Crystals that contain scandium: calculated volumes per atom

For 14 crystals that contain scandium, the volumes per atom listed here were calculated with PET-OMat-S, using UPET. As for the mean atomic mass, it follows from the formula and involves no calculation.

```
crystal	structure	volume per atom (Å³)	mean atomic mass (u)
MgSc4ZnSe8	F-43m	24.8	64.4
Sc3AlGa4S12	R3	19.8	41.3
Sc2AlP3	P-6m2	18.3	35.0
ScGaIn2N4	Cm	14.6	50.0
ScCo2Si2	I4/mmm	13.7	43.8
ScH2Cl	P6/mmm	13.6	20.6
Y2ScIn5N8	Pm	13.3	56.8
LiScAs2O7	C2	13.0	28.5
Sc3AlN4	Imm2	12.8	27.2
LiScF4	R-3m	11.5	21.3
ScAlInN3	I4mm	11.2	38.1
Sc3Al3B2N8	Pm	10.9	21.8
LaScH6	R-3m	8.9	23.7
ScB2N3	P3m1	8.5	18.1
```

Of the crystals listed, MgSc4ZnSe8 has the largest volume per atom, 24.8 Å³, and ScB2N3 the smallest, 8.5 Å³. Where the mean atomic mass is higher, the volume per atom is usually larger too.

An exception appears with ScAlInN3 and ScH2Cl. Although ScAlInN3 has the higher mean atomic mass (38.1 u against 20.6 u), its volume per atom of 11.2 Å³ is smaller than the 13.6 Å³ of ScH2Cl. Y2ScIn5N8 and Sc2AlP3 likewise run against the tendency, since Y2ScIn5N8 combines a higher mean atomic mass (56.8 u versus 35.0 u for Sc2AlP3) with a volume per atom of 13.3 Å³, which is smaller than the 18.3 Å³ found for Sc2AlP3.